**Results table: ionisation energy, band gap and electron affinity of sheets that contain selenium**

Below are 6 sheets that contain selenium with their ionisation energy, band gap and electron affinity, as calculated using PySCF 2.15.1 with WC. All geometries come from an earlier relaxation with PBE+D3(BJ).

| crystal | form | ionisation energy (eV) | band gap (eV) | electron affinity (eV) |
|---|---|---|---|---|
| TiSe2 | turned 180°, Se over Se | 5.970 | 0.3 | 5.693 |
| HfSe2 | 2 layers | 5.633 | 0.5 | 5.152 |
| MoSe2 | single layer | 5.369 | 1.6 | 3.798 |
| PtSe2 | parallel, Se over Se | 5.293 | 0.8 | 4.507 |
| PtSnSe4 | 2 layers | 5.263 | 0.6 | 4.635 |
| WSe2 | 3 layers | 4.833 | 1.0 | 3.788 |

The largest band gap in the table belongs to MoSe2 (1.6 eV), the smallest to TiSe2 (0.3 eV). As a general tendency, a larger electron affinity goes with a smaller band gap in this table.

Against the tendency, MoSe2 shows a larger electron affinity than WSe2 (3.798 eV vs. 3.788 eV), while its band gap is larger (1.6 eV vs. 1.0 eV). MoSe2 and WSe2 have nearly the same electron affinity (3.798 eV and 3.788 eV) but clearly different band gaps (1.6 eV and 1.0 eV).